A table of 11 point defects in crystals that contain gallium is given below, with the distance to the site's neighbours and change in volume per atom of each. These quantities were computed with SevenNet-0, and SevenNet was used for the calculations.

<table>
<tr><th>crystal</th><th>crystal structure</th><th>defect</th><th>mean distance to neighbours (Å)</th><th>change in volume (%)</th></tr>
<tr><td>GaAs</td><td>wurtzite</td><td>P-doped, cell of 36 atoms</td><td>2.41</td><td>-0.79</td></tr>
<tr><td>AlGa5N6</td><td>Cm</td><td>Si-doped, cell of 48 atoms</td><td>1.79</td><td>-0.57</td></tr>
<tr><td>GaAu</td><td>Pnma</td><td>25% Si</td><td>2.78</td><td>-0.42</td></tr>
<tr><td>Ga4SbAsP2</td><td>R3m</td><td>Sn-doped, cell of 32 atoms</td><td>2.60</td><td>-0.33</td></tr>
<tr><td>GaInN2</td><td>Cm</td><td>Fe-doped, cell of 36 atoms</td><td>1.99</td><td>-0.04</td></tr>
<tr><td>GaSb</td><td>zinc blende</td><td>6.25% Ag</td><td>2.76</td><td>0.29</td></tr>
<tr><td>ScAl2GaN4</td><td>Pm</td><td>25% O, +1.6% biaxial strain in the (001) plane</td><td>2.03</td><td>0.91</td></tr>
<tr><td>AlGaInN3</td><td>P3m1</td><td>Ge-doped, cell of 24 atoms</td><td>1.97</td><td>1.08</td></tr>
<tr><td>Sc3GaN4</td><td>Pmm2</td><td>Cd-doped, cell of 32 atoms</td><td>2.32</td><td>2.04</td></tr>
<tr><td>GaAlN2</td><td>C222</td><td>Hg-doped, −0.5% biaxial strain in the (110) plane, cell of 32 atoms</td><td>2.20</td><td>2.30</td></tr>
<tr><td>Sc2GaN3</td><td>Immm</td><td>6.67% Si</td><td>2.49</td><td>4.26</td></tr>
</table>

In this table, change in volume per atom and distance to the site's neighbours are not related in any clear way. Of all crystals in the table, GaAu with 25% Si has the largest distance to the site's neighbours, 2.78 Å, while Si-doped AlGa5N6 has the smallest distance to the site's neighbours, 1.79 Å.